Point defects in crystals that contain germanium: change in volume per atom and distance to the site's neighbours

Here I have collected change in volume per atom and distance to the site's neighbours for 11 point defects in crystals that contain germanium. All values were calculated with SevenNet-0, using SevenNet 0.13.0.

<table>
<tr><th>crystal</th><th>crystal structure</th><th>defect</th><th>change in volume (%)</th><th>mean distance to neighbours (Å)</th></tr>
<tr><td>CoGe</td><td>P2_13</td><td>12.5% Cu</td><td>1.24</td><td>2.694</td></tr>
<tr><td>Ti3GeC2</td><td>P6_3/mmc</td><td>Sn-doped, cell of 48 atoms</td><td>1.18</td><td>2.984</td></tr>
<tr><td>GeO2</td><td>P3_221</td><td>5.56% N</td><td>0.84</td><td>1.825</td></tr>
<tr><td>Si5Ge2C3</td><td>C2</td><td>6.67% Al</td><td>0.57</td><td>2.073</td></tr>
<tr><td>GeSn4Te5</td><td>I4</td><td>In-doped, cell of 40 atoms</td><td>0.39</td><td>3.186</td></tr>
<tr><td>Si2Ge</td><td>C2/m</td><td>25% Ga</td><td>0.39</td><td>2.436</td></tr>
<tr><td>Si9Ge5</td><td>R3m</td><td>P-doped, cell of 42 atoms</td><td>−0.42</td><td>2.411</td></tr>
<tr><td>Ge</td><td>diamond</td><td>3.12% P</td><td>−0.75</td><td>2.422</td></tr>
<tr><td>Hf2Ge</td><td>I4/mcm</td><td>Ti-doped, cell of 24 atoms</td><td>−0.77</td><td>3.191</td></tr>
<tr><td>BeGeAsP</td><td>R3m</td><td>14.3% S</td><td>−1.00</td><td>2.207</td></tr>
<tr><td>SiGe</td><td>Imm2</td><td>C-doped, −1.2% biaxial strain in the (110) plane, cell of 32 atoms</td><td>−2.60</td><td>1.973</td></tr>
</table>

Change in volume per atom and distance to the site's neighbours do not appear to be connected in any clear way here. The change in volume per atom is largest for CoGe with 12.5% Cu, with 1.24 %, and smallest for C-doped SiGe, with −2.60 %.